For this table we took 11 crystals of space group I-4m2 and ran PET-MAD-S 1.6 calculations in UPET to get their density and volume per atom. We did not compute the mean atomic mass. We just read it off the chemical formula.

```
crystal	density (g/cm³)	volume per atom (Å³)	mean atomic mass (u)
NiCu8Sb3	9.1	14.2	77.7
SiPb	8.0	24.5	117.6
CaAuPdSi2	7.4	18.0	79.9
BaAgRhAs2	7.3	22.6	99.6
MgHg4Te5	6.9	35.2	146.5
YAlIn2N4	6.8	12.2	50.2
ZrHfO4	6.5	14.2	55.6
In3As2N	6.0	23.4	84.7
ScTaSiGeO8	5.8	10.8	37.9
Ga5As3N2	5.7	17.6	60.1
Si4C	2.6	15.6	24.9
```

There was a rough trend: a higher mean atomic mass tended to come with a larger volume per atom. An exception we marked was YAlIn2N4. Its mean atomic mass of 50.2 u was higher than the 24.9 u of Si4C, but its volume per atom of 12.2 Å³ came out smaller than the 15.6 Å³ of Si4C. MgHg4Te5 stood out with the largest volume per atom of the set, 35.2 Å³, and ScTaSiGeO8 with the smallest volume per atom, 10.8 Å³.